Calculated minimum direct gaps are given here for 9 crystals of space group I4/mmm. The method is PBE0, and the program is VASP. Relaxation of the structures was done separately, with PBEsol. No calculation enters the mean atomic mass. It is fixed by the composition. Some crystals in this set exist only on paper. Calculations of this kind cannot tell which ones can be made.

| crystal | mean atomic mass (u) | minimum direct gap (eV) |
|---|---|---|
| Ba3Sc2O5F2 | 51.7 | 6.5 |
| Ba3Y2O5F2 | 59.0 | 6.1 |
| Ba3In2O5F2 | 63.3 | 5.1 |
| Sr2TiO4 | 41.0 | 4.4 |
| NaCuO | 34.2 | 3.6 |
| Sc2AlN3 | 26.5 | 2.2 |
| Sc3In2N5 | 43.5 | 2.1 |
| Sc3AlN4 | 27.2 | 2.1 |
| BaCu2S2 | 65.7 | 2.0 |

At 6.5 eV, Ba3Sc2O5F2 has the largest minimum direct gap in the table. At the other end stands BaCu2S2, with 2.0 eV. No clear link between the mean atomic mass and the minimum direct gap appears in these data. The 3 crystals that contain fluorine have a mean minimum direct gap of 5.9 eV. For the others the mean is 2.7 eV.